Table of change in volume per atom and distance to the site's neighbours for indium-doped crystals

The table lists 10 indium-doped crystals together with their change in volume per atom and distance to the site's neighbours. All values were calculated with PET-MAD-S 1.6 in UPET.

```
crystal     crystal structure                      defect  change in volume (%)  mean distance to neighbours (Å)
Li2Sn5                 P4/mbm  In-doped, cell of 28 atoms                  2.52                            3.252
Ag3Au3Sn2               P-6m2  In-doped, cell of 24 atoms                 -0.67                            2.979
HfAl3                  I4/mmm  In-doped, cell of 36 atoms                  1.14                            2.950
Al5Ag                    C2/m  In-doped, cell of 36 atoms                  1.50                            2.915
Cu3Se2                P-42_1m  In-doped, cell of 30 atoms                  3.18                            2.709
HgSe              zinc blende  In-doped, cell of 32 atoms                  0.04                            2.634
SiGe3                   P-4m2  In-doped, cell of 32 atoms                  1.91                            2.575
SiGe9                     R3m  In-doped, cell of 40 atoms                  1.22                            2.545
CuAgHgSnS4                I-4  In-doped, cell of 32 atoms                 -0.07                            2.476
NiSi2                fluorite  In-doped, cell of 24 atoms                  3.40                            2.456
```

Does the change in volume per atom follow the distance to the site's neighbours? For these crystals, no clear pattern emerges.